**Tabulated density, volume per atom and elastic constant C11 for crystals that contain oxygen**

The table that follows gives calculated values of density, volume per atom and elastic constant C11 for 13 crystals that contain oxygen. All calculations were run in SevenNet with SevenNet-l3i5+D3(BJ).

| crystal | density (g/cm³) | volume per atom (Å³) | C11 (GPa) |
|---|---|---|---|
| AlInO3 (R3c) | 6.10 | 10.3 | 363 |
| LaAl2BiO6 (P4/mmm) | 7.66 | 10.8 | 314 |
| ScAl2InO6 (P-3m1) | 4.80 | 10.7 | 300 |
| LiNbAgSbO6 (R3) | 6.14 | 11.5 | 252 |
| CdSnO3 (R32) | 6.99 | 13.3 | 224 |
| AlInCdO4 (R3m) | 6.05 | 12.5 | 208 |
| ScGaCu2O4 (P-3m1) | 5.34 | 11.9 | 203 |
| GaInCu2O4 (P-6m2) | 6.26 | 12.5 | 187 |
| Ba2HgB2O6 (R-3m) | 6.21 | 14.4 | 158 |
| MgCd4O5 (R3m) | 5.82 | 15.8 | 133 |
| LuScI2O2 (P4mm) | 6.55 | 21.4 | 128 |
| LiAsO3 (R-3c) | 3.98 | 10.8 | 113 |
| P2O3 (Fd-3m) | 2.12 | 17.2 | 11 |

Within this set, LuScI2O2 shows the largest volume per atom and AlInO3 the smallest. The table shows a general tendency for the volume per atom to decrease with increasing elastic constant C11, even if individual crystals depart from it. Counter to this trend, the elastic constant C11 of CdSnO3 (224 GPa) is higher than that of LiAsO3 (113 GPa), and yet the volume per atom of CdSnO3 (13.3 Å³) is larger than that of LiAsO3 (10.8 Å³). Taken together, the 4 crystals that contain aluminium reach a mean volume per atom of 11.1 Å³. For the remaining crystals the mean is 14.3 Å³.